Calculations with PBE in GPAW 26.7.0 provided the mean nearest-neighbour distance, effective hole mass and minimum direct gap for the 6 crystals of three elements in the following table. No calculation is needed for the mean atomic mass, which is determined by the formula.

| crystal | mean atomic mass (u) | mean nearest-neighbour distance (Å) | hole mass (mₑ) | minimum direct gap (eV) |
|---|---|---|---|---|
| Al3Ga4As7 (Cm) | 63 | 2.488 | 0.126 | 0.797 |
| KSnF3 (cubic perovskite) | 43 | 2.546 | 0.237 | 1.711 |
| TiSi3C4 (P-4m2) | 23 | 1.921 | 0.660 | 1.365 |
| LaTaO4 (P-4m2) | 64 | 2.171 | 3.156 | 2.656 |
| Ba2MgBr6 (P-3m1) | 86 | 3.034 | 3.561 | 3.306 |
| LiCoO2 (R-3m) | 24 | 1.984 | 3.955 | 1.061 |

At 3.034 Å, the mean nearest-neighbour distance of Ba2MgBr6 is the largest in the table, while TiSi3C4 has the smallest, 1.921 Å. On the whole, the mean atomic mass follows the mean nearest-neighbour distance, with a larger mean nearest-neighbour distance usually accompanied by a higher mean atomic mass. This does not hold for KSnF3 and LaTaO4. The mean nearest-neighbour distance of KSnF3 is larger (2.546 Å against 2.171 Å), while its mean atomic mass is lower (43 u against 64 u).